Table of formation energy, density and mean nearest-neighbour distance for crystals of 5 elements

Using UPET and PET-OMat-S, we obtained the formation energy, density and mean nearest-neighbour distance of 10 crystals of 5 elements, listed in the table that follows. The mean atomic mass in the table is not a calculated quantity. It follows directly from the chemical formula.

```
crystal,formation energy (eV/atom),mean atomic mass (u),density (g/cm³),mean nearest-neighbour distance (Å)
Mg4SiGeSn2N8 (P1),-0.634,34.2,4.418,1.943
YAl3Ga3InN8 (Pm),-0.827,37.9,5.001,1.956
Li4Fe4SbAsP2 (I4mm),-0.464,42.5,4.788,2.413
ZrHfTi2Si4Ge4 (P2),-0.463,64.0,6.515,2.619
Al3In3SbAs3P2 (P31m),-0.308,69.5,4.377,2.520
Y3AgTeSeS3 (P-6),-1.235,75.3,3.317,2.584
Al2GaInSb2As2 (Pm),-0.218,79.0,4.639,2.584
MnFeCo2Ni2Pt2 (P4mm),-0.126,92.0,12.238,2.516
In2Tl2IBr2Cl (P4mm),-0.834,120.1,5.649,3.272
Cd4Hg2Te4SeS (C2),-0.372,122.7,6.053,2.749
```

On the whole, the mean nearest-neighbour distance rises with the mean atomic mass. The trend does not hold for MnFeCo2Ni2Pt2 and ZrHfTi2Si4Ge4. Although the mean atomic mass of MnFeCo2Ni2Pt2 is higher (92.0 u versus 64.0 u), its mean nearest-neighbour distance (2.516 Å) is smaller than that of ZrHfTi2Si4Ge4 (2.619 Å). Looking at the mean nearest-neighbour distance, the largest value belongs to In2Tl2IBr2Cl (3.272 Å) and the smallest to Mg4SiGeSn2N8 (1.943 Å).